Calculated lattice parameter a and density of crystals of space group P3m1 that contain selenium

So far, 7 crystals of space group P3m1 that contain selenium have been calculated with PBEsol+D3(BJ) in GPAW 26.7.0, and their lattice parameter a and density are listed in the table. Only the mean atomic mass does not come from the calculations, since it follows directly from the formula.

| crystal | a (Å) | mean atomic mass (u) | density (g/cm³) |
|---|---|---|---|
| Ga2SeS | 3.64 | 62.62 | 4.763 |
| Ga8Se5S3 | 3.66 | 65.55 | 4.909 |
| MgCd3TeSe3 | 4.30 | 90.76 | 5.341 |
| Zn4TeSe3 | 4.01 | 78.25 | 5.668 |
| ZnCdSe2 | 4.07 | 83.93 | 5.736 |
| Zn3HgSe4 | 4.00 | 89.08 | 6.399 |
| Hg4TeSe3 | 4.36 | 145.86 | 8.232 |

Among these crystals, Hg4TeSe3 has the largest lattice parameter a (4.36 Å) and Ga2SeS the smallest (3.64 Å). With some exceptions, the crystals whose lattice parameter a is larger also show a higher mean atomic mass. The trend does not hold for Zn4TeSe3 and Zn3HgSe4. Although Zn4TeSe3 has the larger lattice parameter a (4.01 Å against 4.00 Å), its mean atomic mass is lower: 78.25 u against 89.08 u.